Listed are 6 crystals of space group C2/m with their volume per atom and Fermi velocity, as calculated by PBE in SIESTA 5.4.2. The mean atomic mass is not a result of the calculations but follows from the formula.

```
crystal  volume per atom (Å³)  mean Fermi velocity (×10⁵ m/s)  mean atomic mass (u)
Te                      33.11                           6.578                   128
GaAuS2                  18.64                           5.183                    83
CdNiPt2                 15.36                           3.027                   140
CoRhIr2                 13.64                           3.810                   137
FeCo3                   11.14                           3.105                    58
FeNi3                   11.06                           2.549                    58
```

Values of the Fermi velocity range from 2.549 ×10⁵ m/s for FeNi3 to 6.578 ×10⁵ m/s for Te. Crystals with a larger volume per atom tend to have a higher Fermi velocity as well, though not without exceptions. One departure from this is found for CdNiPt2 compared with CoRhIr2. The volume per atom is larger for CdNiPt2 (15.36 Å³ against 13.64 Å³), but the Fermi velocity is lower (3.027 ×10⁵ m/s against 3.810 ×10⁵ m/s).

Volumes calculated with PBE are usually slightly larger than measured ones. The densities are therefore slightly too low.